# Density of states near the Fermi level, change in volume per atom and distance to the site's neighbours for a set of point defects in crystals that contain oxygen

In this example we computed the density of states near the Fermi level, change in volume per atom and distance to the site's neighbours of 10 point defects in crystals that contain oxygen. Every calculation used PBE and was run in SIESTA 5.4.2.

| crystal | crystal structure | defect | DOS within 0.4 eV of the Fermi level (states/eV per atom) | change in volume (%) | mean distance to neighbours (Å) |
|---|---|---|---|---|---|
| RuWO4 | Cmmm | 25% P | 0.42 | 23.4 | 2.368 |
| Re2MoO9 | Cmmm | P-doped, cell of 24 atoms | 0.37 | 5.2 | 2.156 |
| TiRuO4 | Cmmm | 25% N | 0.28 | 4.6 | 2.052 |
| Ti3WO8 | Cmmm | Hf-doped, cell of 24 atoms | 0.46 | 2.3 | 2.086 |
| CuOsO3 | R-3c | Au-doped, cell of 40 atoms | 0.70 | 1.4 | 2.159 |
| MgNi2O4 | I4_1/a | 25% Mn | 0.32 | 1.2 | 1.923 |
| Ir3RuO8 | Cmmm | 6.25% F | 0.48 | 1.2 | 2.104 |
| TiNbPb2O6 | P4/mmm | 8.33% N | 0.16 | 0.3 | 1.965 |
| BaSrNb2O6 | P4/mmm | 8.33% N | 0.23 | 0.1 | 1.998 |
| Ba2NbFeO6 | P4/mmm | 16.7% N | 0.32 | -2.4 | 2.038 |

The density of states near the Fermi level and the distance to the site's neighbours tended to move together. Crystals whose density of states near the Fermi level was higher mostly had a distance to the site's neighbours that was larger. The trend breaks for Hf-doped Ti3WO8 and P-doped Re2MoO9. Although the density of states near the Fermi level of Hf-doped Ti3WO8 is higher (0.46 states/eV per atom, compared with 0.37 states/eV per atom for P-doped Re2MoO9), the distance to the site's neighbours of Hf-doped Ti3WO8 is smaller (2.086 Å, compared with 2.156 Å). The highest density of states near the Fermi level in the table belonged to Au-doped CuOsO3, with 0.70 states/eV per atom, and the lowest to TiNbPb2O6 with 8.33% N, with 0.16 states/eV per atom. It was also useful to average by group. For the 3 crystals that contain niobium, the mean density of states near the Fermi level came to 0.24 states/eV per atom, compared with 0.43 states/eV per atom for the remaining crystals.